The following table gathers 13 films that contain potassium, together with their band gap, electron affinity and mean nearest-neighbour distance as calculated at the PBE level in VASP.

```
crystal	crystal structure	film	band gap (eV)	electron affinity (eV)	mean nearest-neighbour distance (Å)
KSb2(010)	C2/m	8.4 Å	0.38	3.530	3.083
KMgAs(100)	P4/nmm	4.6 Å	1.05	1.671	2.812
RbKLa2Te4(010)	C2/m	7.1 Å	1.24	2.854	3.244
KSbS2(001)	C2/c	5.9 Å	1.52	3.368	2.623
K2PtBr6(111)	Fm-3m	6.1 Å	1.58	4.706	2.709
CsK2I3(110)	–	10 Å, K at the surface	2.86	2.338	3.828
KYS2(11-20)	R-3m	4.1 Å	3.03	2.306	2.741
Cs2KI3(001)	–	11 Å, Cs at the surface	3.82	1.153	3.598
KNaCl2(11-20)	R-3m	8.5 Å	4.37	1.700	2.820
K4NaCl5(11-20)	R-3m	4.4 Å	4.53	1.576	2.898
K2BrCl(110)	P4/mmm	6.6 Å	4.60	1.530	3.196
K2NaCl3(110)	I4/mmm	9.3 Å	4.81	1.434	2.924
KF(001)	–	14 Å, K at the surface	5.16	0.803	2.694
```

- The mean nearest-neighbour distance ranges from 2.623 Å for KSbS2(001) up to 3.828 Å for CsK2I3(110).
- If you compare the mean nearest-neighbour distance with the electron affinity, you will not find a consistent pattern in this table.
- Compare K2PtBr6(111) and KF(001): their mean nearest-neighbour distance is almost the same (2.709 Å and 2.694 Å), but their electron affinity clearly differs, 4.706 eV against 0.803 eV.